Films with (110) faces that contain tungsten: work function and density of states near the Fermi level

We tabulate the work function and density of states near the Fermi level for 12 films with (110) faces that contain tungsten. Every entry was calculated. The method is PBEsol, and the program is SIESTA.

| crystal | crystal structure | film | work function (eV) | DOS within 0.2 eV of the Fermi level (states/eV per atom) |
|---|---|---|---|---|
| WMoSi4(110) | Cmme | 7.8 Å | 4.75 | 0.45 |
| W(110) | – | 9 Å, W at the surface | 4.63 | 0.71 |
| WMo3(110) | P4/mmm | 6.7 Å | 4.56 | 0.98 |
| Ta10CuRuW8(110) | – | 9 Å, Cu at the surface | 4.51 | 0.79 |
| Ta10NiRuW8(110) | – | 9 Å, Ni at the surface | 4.48 | 0.82 |
| WMo(110) | – | 9 Å, Mo at the surface | 4.42 | 0.91 |
| TaWMo(110) | I4mm | 11.2 Å | 4.40 | 0.70 |
| WSiGe(110) | I4mm | 9.2 Å | 4.32 | 0.57 |
| Ni4W(110) | I4/m | 8.0 Å | 4.31 | 1.17 |
| Al4CuW(110) | Cmme | 4.5 Å | 4.12 | 0.59 |
| HfFe2W(110) | P4/mmm | 6.4 Å | 4.03 | 0.76 |
| W3Mo2(110) | C2/m | 12.6 Å | 3.94 | 0.70 |

The work function does not follow the density of states near the Fermi level in any clear way here. Of all crystals here, Ni4W(110) has the highest density of states near the Fermi level. Its value is 1.17 states/eV per atom. The lowest density of states near the Fermi level is that of WMoSi4(110), at 0.45 states/eV per atom.